## Calculated minimum optical phonon frequency and mean nearest-neighbour distance of crystals that contain zinc

Given below are minimum optical phonon frequency and mean nearest-neighbour distance of 7 crystals that contain zinc, as calculated with PET-OMat-S using UPET 0.3.1.

<table>
<tr><th>crystal</th><th>structure</th><th>min. optical phonon at Γ (cm⁻¹)</th><th>mean nearest-neighbour distance (Å)</th></tr>
<tr><td>Mg3ZnN</td><td>Pm-3m</td><td>145</td><td>2.320</td></tr>
<tr><td>ZnAl2S4</td><td>spinel</td><td>114</td><td>2.374</td></tr>
<tr><td>Mg2ZnNiSn2</td><td>R3m</td><td>69</td><td>2.644</td></tr>
<tr><td>Mg2Zn2TeSe3</td><td>R3m</td><td>34</td><td>2.559</td></tr>
<tr><td>MgZn5Bi4</td><td>P-42m</td><td>−37</td><td>2.854</td></tr>
<tr><td>Ta2ZnPb</td><td>Pmmm</td><td>−53</td><td>2.854</td></tr>
<tr><td>ZnBi3N</td><td>Pm-3m</td><td>−141</td><td>2.680</td></tr>
</table>

Where the mean nearest-neighbour distance is larger, the minimum optical phonon frequency is usually lower. Compare MgZn5Bi4 (mean nearest-neighbour distance 2.854 Å, minimum optical phonon frequency −37 cm⁻¹) with ZnBi3N (mean nearest-neighbour distance 2.680 Å, minimum optical phonon frequency −141 cm⁻¹). MgZn5Bi4 has the larger mean nearest-neighbour distance, yet the higher minimum optical phonon frequency. Negative frequencies in the table denote imaginary modes. They indicate that the structure is not stable in this form.